Computed gap between filled and empty levels and maximum atomic spin moment of tin-doped crystals

This table holds the gap between filled and empty levels and maximum atomic spin moment that I calculated for 16 tin-doped crystals. The calculations were done with HSE06 in VASP. The crystal structures were relaxed beforehand with r2SCAN.

| crystal | crystal structure | defect | gap between filled and empty levels (eV) | max. spin moment of an atom (μB) |
|---|---|---|---|---|
| MnNiF6 | R-3 | Sn-doped, cell of 32 atoms | 3.448 | 2.96 |
| CdTe | zinc blende | Sn-doped, cell of 32 atoms | 1.096 | 0.47 |
| Na3BiO4 | P2/c | Sn-doped, cell of 32 atoms | 1.675 | 0.42 |
| ScAl2GaO6 | R3 | Sn-doped, cell of 40 atoms | 0.949 | 0.36 |
| MgGeP2 | I-42d | Sn-doped, cell of 32 atoms | 0.878 | 0.32 |
| YTaO4 | P2/c | Sn-doped, cell of 24 atoms | 0.303 | 0.31 |
| PtS | P4_2/mmc | Sn-doped, cell of 32 atoms | 0.451 | 0.31 |
| LiNbO3 | R-3 | Sn-doped, cell of 40 atoms | 0.370 | 0.24 |
| SrAlGaS4 | P4/nbm | Sn-doped, cell of 28 atoms | 0.925 | 0.21 |
| Al2Hg3S6 | R3 | Sn-doped, cell of 33 atoms | 0.698 | 0.19 |
| AlInAsP | P3m1 | Sn-doped, cell of 36 atoms | 0.105 | 0.19 |
| InAg2BiS4 | Pmn2_1 | Sn-doped, cell of 32 atoms | 0.246 | 0.18 |
| AlIn3Se4 | – | Sn-doped, sheet, cell of 24 atoms | 0.772 | 0.16 |
| LuVO4 | I4_1/a | Sn-doped, cell of 24 atoms | 0.000 | 0.14 |
| GaAlAs2 | P3m1 | Sn-doped, cell of 36 atoms | 0.000 | 0.13 |
| LiZnPS4 | I-4 | Sn-doped, cell of 35 atoms | 0.000 | 0.09 |

The largest value of maximum atomic spin moment in this set, 2.96 μB, is that of Sn-doped MnNiF6. The smallest, 0.09 μB, is that of Sn-doped LiZnPS4. The maximum atomic spin moment and the gap between filled and empty levels tend to rise together: a larger maximum atomic spin moment usually comes with a larger gap between filled and empty levels. An exception is Sn-doped YTaO4: its maximum atomic spin moment (0.31 μB) is larger than that of Sn-doped AlIn3Se4 (0.16 μB), yet its gap between filled and empty levels (0.303 eV) is smaller than that of Sn-doped AlIn3Se4 (0.772 eV).